Band gaps for crystals that contain bromine

Calculations with RPBE+D3 in GPAW gave the band gaps shown here. The set covers 12 crystals that contain bromine. The crystal structures were relaxed beforehand with PBE+D3(BJ). The mean atomic mass is not a calculated result. It follows from the formula. RPBE+D3 usually gives band gaps that are smaller than measured values.

```
crystal            mean atomic mass (u)  band gap (eV)
CuHgBr2 (P-4m2)                   106.0          0.000
CuAuBr2 (P-4m2)                   105.1          0.411
BiBrO (P4/nmm)                    101.6          2.147
SbBr3 (C2/m)                       90.4          2.235
ZnCdBr4 (C2/m)                     82.9          3.093
CuAgBr2 (P-4m2)                    82.8          0.860
CaZn2CdBr8 (P-1)                   76.9          3.099
CaZnBr4 (C2/m)                     70.8          3.146
MgBr2 (CdI2 type)                  61.4          4.571
LiCuBr2 (P-4m2)                    57.6          1.971
Mg2Br3Cl (Cm)                      54.0          4.785
Mg2BrCl3 (Cm)                      39.1          5.126
```

In most cases, where the band gap is larger, the mean atomic mass is lower. The trend fails for ZnCdBr4 against LiCuBr2. Band gap: 3.093 eV and 1.971 eV. Mean atomic mass: 82.9 u and 57.6 u. The mean atomic mass of ZnCdBr4 is higher despite the larger band gap. Split the table by whether the crystals contain magnesium. The 3 that do have a mean band gap of 4.827 eV. The others have 1.885 eV. Of all entries, Mg2BrCl3 shows the largest band gap, 5.126 eV. At the other end is CuHgBr2, with 0.000 eV.